## Films with (001) faces and their surface energy and mean nearest-neighbour distance

Below, 17 films with (001) faces are compared by their surface energy and mean nearest-neighbour distance. Every entry is a calculated result, obtained with EAM in LAMMPS 22 Jul 2025.

| crystal | crystal structure | film | surface energy (J/m²) | mean nearest-neighbour distance (Å) |
|---|---|---|---|---|
| Al3Ag(001) | C2/m | 14.9 Å | 1.03 | 2.803 |
| CuAg(001) | C2/m | 12.9 Å | 1.20 | 2.625 |
| Au2Pd(001) | Cmcm | 4.1 Å | 1.23 | 2.717 |
| Ta(001) | bcc | 8.3 Å | 2.03 | 2.843 |
| TaMo2(001) | Cmcm | 11.2 Å | 2.18 | 2.736 |
| Ag2Pt3(001) | C2/m | 13.5 Å | 1.48 | 2.721 |
| AlNi(001) | Pmmn | 20.4 Å | 1.70 | 2.435 |
| NiCu(001) | P4/nmm | 14.1 Å | 2.24 | 2.518 |
| TiW2(001) | Fmmm | 6.7 Å | 2.82 | 2.767 |
| W3Mo2(001) | C2/m | 10.0 Å | 2.55 | 2.713 |
| Fe(001) | bcc | 18.4 Å | 1.79 | 2.473 |
| Ag(001) | fcc | 6.2 Å | 0.70 | 2.864 |
| W2Mo(001) | Fmmm | 13.5 Å | 2.68 | 2.724 |
| TaW6(001) | C2/m | 14.0 Å | 3.02 | 2.725 |
| Zr2Ag(001) | I4/mmm | 12.1 Å | 1.96 | 2.946 |
| W(001) | bcc | 14.3 Å | 2.72 | 2.703 |
| ZrNi(001) | Cmcm | 10.0 Å | 2.03 | 2.625 |

No clear trend connects the surface energy with the mean nearest-neighbour distance here. A mean surface energy of 2.76 J/m² is found for the 5 crystals that contain tungsten. The rest of the table gives a mean of 1.63 J/m².